# Table of mean nearest-neighbour distance and density for crystals that contain copper

We calculated the mean nearest-neighbour distance and density of 6 crystals that contain copper with PBEsol+SOC in the unnamed code. The table collects the results. Mean atomic masses are taken from the formulas, not from the calculations.

```
crystal       structure  mean nearest-neighbour distance (Å)  mean atomic mass (u)  density (g/cm³)
CuSbSe2            R-3m                               2.6799                  85.8              6.9
Cu2HgGeS4         I-42m                               2.2998                  66.1              5.7
Cu2O              Pn-3m                               1.8285                  47.7              6.3
CuSbTe2            R-3m                               2.8399                 110.1              7.4
CuSbS2             R-3m                               2.5741                  62.4              5.7
MgCuBi     half-Heusler                               2.7480                  98.9              7.7
```

The crystals with a higher mean atomic mass mostly also have a larger mean nearest-neighbour distance. Compared with CuSbS2, Cu2HgGeS4 has the higher mean atomic mass (66.1 u against 62.4 u), yet its mean nearest-neighbour distance is smaller, at 2.2998 Å against 2.5741 Å. CuSbTe2 has the largest mean nearest-neighbour distance in the table (2.8399 Å), and Cu2O has the smallest mean nearest-neighbour distance (1.8285 Å).